Density of states near the Fermi level, elastic constant C11 and elastic constant C12 of crystals that contain manganese

This table covers 9 crystals that contain manganese. For each, it gives the density of states near the Fermi level, elastic constant C11 and elastic constant C12, calculated with PBEsol in the unnamed code.

| crystal | DOS within 0.2 eV of the Fermi level (states/eV per atom) | C11 (GPa) | C12 (GPa) |
|---|---|---|---|
| MnFeNi (P3m1) | 1.28 | 534.67 | 196.4 |
| TiMnRh2 (Heusler) | 0.34 | 281.38 | 170.0 |
| MnFeF6 (R-3) | 0.71 | 49.25 | -28.0 |
| MnAl3 (Cu3Au type) | 0.52 | 190.23 | 80.5 |
| HfMnN2 (P3m1) | 0.75 | 419.86 | 168.0 |
| Mn2Al (I4/mmm) | 0.87 | 396.30 | 120.9 |
| MnCo2 (cubic Laves) | 1.10 | 244.74 | 154.0 |
| Mn3ZnGe2 (P6/mmm) | 0.99 | 158.92 | 42.6 |
| NaMnP (P4/nmm) | 0.52 | 107.77 | 73.0 |

The highest elastic constant C12 in the table belongs to MnFeNi (196.4 GPa). The lowest elastic constant C12 belongs to MnFeF6 (-28.0 GPa). A trend links the two properties. When the elastic constant C11 is higher, the elastic constant C12 is usually higher as well. An exception is HfMnN2. Its elastic constant C11 of 419.86 GPa is higher than the 281.38 GPa of TiMnRh2. Its elastic constant C12 of 168.0 GPa is lower than the 170.0 GPa of TiMnRh2.